# Net spin moments per atom for a set of crystals of three elements

Calculations with WC in GPAW were carried out for 19 crystals of three elements, and the resulting net spin moments per atom are tabulated below. Prior to these calculations, each crystal structure was relaxed with PBEsol. Unlike the other columns, the mean atomic mass is obtained from the formula alone and was not calculated.

\begin{tabular}{lrr}
\hline
crystal & net moment per atom (μB) & mean atomic mass (u) \\
\hline
MnZnTe2 (Cm) & 0.000 & 93.9 \\
TiNiO3 (R3c) & 0.000 & 30.9 \\
MnHgTe2 (Cm) & 0.000 & 127.7 \\
SrCrO3 (cubic perovskite) & 0.000 & 37.5 \\
Al2Ni9Ge (P-3m1) & 0.000 & 54.6 \\
NaMo2O4 (I4\_1/amd) & 0.000 & 39.8 \\
AlCoCu2 (P4mm) & 0.006 & 53.3 \\
Li8VO6 (R-3) & 0.067 & 13.5 \\
TiGa3O6 (R3) & 0.093 & 35.3 \\
TiAl3O6 (R3) & 0.100 & 22.5 \\
HfVO4 (P-4m2) & 0.167 & 48.9 \\
HfVSe4 (Cmmm) & 0.180 & 90.9 \\
NaMg14V (P-6m2) & 0.203 & 25.9 \\
Ti2Co12P7 (P-6) & 0.214 & 48.6 \\
V3MoO8 (Immm) & 0.342 & 31.4 \\
VFeO4 (Cmcm) & 0.789 & 28.5 \\
NbFeO4 (Cmcm) & 0.810 & 35.5 \\
ScHfFe4 (F-43m) & 0.929 & 74.5 \\
NaMnCl3 (R-3) & 1.000 & 36.9 \\
\hline
\end{tabular}

If SrCrO3 is compared with NaMnCl3, the values of mean atomic mass, 37.5 u and 36.9 u, are seen to be close, while those of net spin moment per atom, 0.000 μB and 1.000 μB, are not. For the crystals listed here, the net spin moment per atom cannot be predicted from the mean atomic mass in any clear way.